This table contains 7 crystals that contain sodium together with their effective electron mass and band gap. None of the values were taken from elsewhere, since I calculated all of them with TPSS in VASP 6.6.1. The atomic positions and cell shapes come from a relaxation that I had done before with PBEsol.

```
crystal,structure,electron mass (mₑ),band gap (eV)
NaClO3,P2_1/m,2.40,5.346
Na4MgCdCl8,P2/m,0.52,4.449
Na2TaNbO6,R3,0.62,2.738
NaMnF3,cubic perovskite,0.56,1.390
NaLiS2,P-6m2,0.58,1.380
NaLiS2,P3m1,0.48,1.278
KNaMg2As2,P4mm,0.15,1.208
```

The effective electron mass ranges from 0.15 mₑ for KNaMg2As2 to 2.40 mₑ for NaClO3. Crystals with a larger effective electron mass mostly have a larger band gap as well, though this is a tendency and not a strict rule. I noticed at least one case that does not fit. With 0.58 mₑ, the effective electron mass of NaLiS2 (P-6m2) is larger than the 0.52 mₑ of Na4MgCdCl8, but the band gap of NaLiS2 (P-6m2) is smaller, at 1.380 eV against 4.449 eV.